# Table of band gaps for crystals of two elements

The table lists the band gaps of 15 crystals of two elements, calculated with HSE06 in PySCF. The structures used here are those relaxed with LDA. Mean atomic mass is derived from composition and is not a calculated result.

```
crystal    structure  mean atomic mass (u)  band gap (eV)
GeS2           I-42d                  45.6            3.3
SiGe     zinc blende                  50.4            1.2
InAs        wurtzite                  94.9            0.4
SnS2           I-42d                  60.9            2.6
SnO2           Fd-3m                  50.2            3.3
InN      zinc blende                  64.4            0.4
SiGe3           C2/m                  61.5            1.0
InP      zinc blende                  72.9            1.5
GaN         wurtzite                  41.9            3.2
SiS2           I-42d                  30.7            3.7
AlAs        wurtzite                  51.0            2.4
InN         wurtzite                  64.4            0.7
GeTe             R3m                 100.1            0.6
LiF         wurtzite                  13.0           10.2
CO2            Fd-3m                  14.7            6.6
```

Series with one element going down a group: SiS2 3.7 eV, GeS2 3.3 eV, SnS2 2.6 eV. The band gap falls throughout. Crystals with a larger band gap mostly have a lower mean atomic mass. Against this, SnS2 has a larger band gap than SiGe (2.6 eV against 1.2 eV) but a higher mean atomic mass (60.9 u against 50.4 u).